**Films that contain tellurium: surface energy, band gap and mean nearest-neighbour distance**

The following table gives calculated surface energy, band gap and mean nearest-neighbour distance for 12 films that contain tellurium. The calculations used PBEsol and were carried out with VASP 6.6.1.

\begin{tabular}{lrrrrr}
\hline
crystal & crystal structure & film & surface energy (J/m²) & band gap (eV) & mean nearest-neighbour distance (Å) \\
\hline
PtTe(10-10) & NiAs type & 7.3 Å & 0.47 & 0.000 & 2.742 \\
GeSnTeSe(11-20) & R3m & 4.2 Å & 0.27 & 0.786 & 2.660 \\
ZnTe(11-20) & wurtzite & 10.7 Å & 0.30 & 1.952 & 2.589 \\
PdPtTe4(001) & P2\_1/c & 13.3 Å & 0.40 & 0.000 & 2.684 \\
Sn2Sb2Te4Se(010) & Cm & 9.1 Å & 0.26 & 0.000 & 2.861 \\
PtTeSe(11-20) & P3m1 & 5.9 Å & 0.86 & 0.000 & 2.510 \\
Mg5TeS4(100) & I-4m2 & 8.3 Å & 0.53 & 1.844 & 2.431 \\
LiSbTe2(11-20) & P-3m1 & 4.3 Å & 0.32 & 0.952 & 2.735 \\
LiAgTe(110) & half-Heusler & 6.9 Å & 0.30 & 0.714 & 2.743 \\
Te8Se(100) & C2 & 11.1 Å & 0.20 & 0.577 & 2.778 \\
Bi2TeO2(101) & I4/mmm & 11.4 Å & 0.52 & 0.570 & 2.408 \\
Mg4TeS3(11-20) & P3m1 & 6.2 Å & 0.48 & 2.615 & 2.432 \\
\hline
\end{tabular}

In general, a larger mean nearest-neighbour distance is accompanied by a lower surface energy, with some exceptions. The tendency does not hold for PtTe(10-10) and ZnTe(11-20). Although the mean nearest-neighbour distance of PtTe(10-10) is larger (2.742 Å compared with 2.589 Å), its surface energy, 0.47 J/m², is higher than that of ZnTe(11-20), 0.30 J/m². A second departure from the tendency appears in the comparison of PtTeSe(11-20) with Bi2TeO2(101). Here PtTeSe(11-20) has the larger mean nearest-neighbour distance (2.510 Å versus 2.408 Å), whereas its surface energy, 0.86 J/m², is higher than the 0.52 J/m² computed for Bi2TeO2(101). The surface energy ranges from 0.20 J/m² for Te8Se(100) to 0.86 J/m² for PtTeSe(11-20).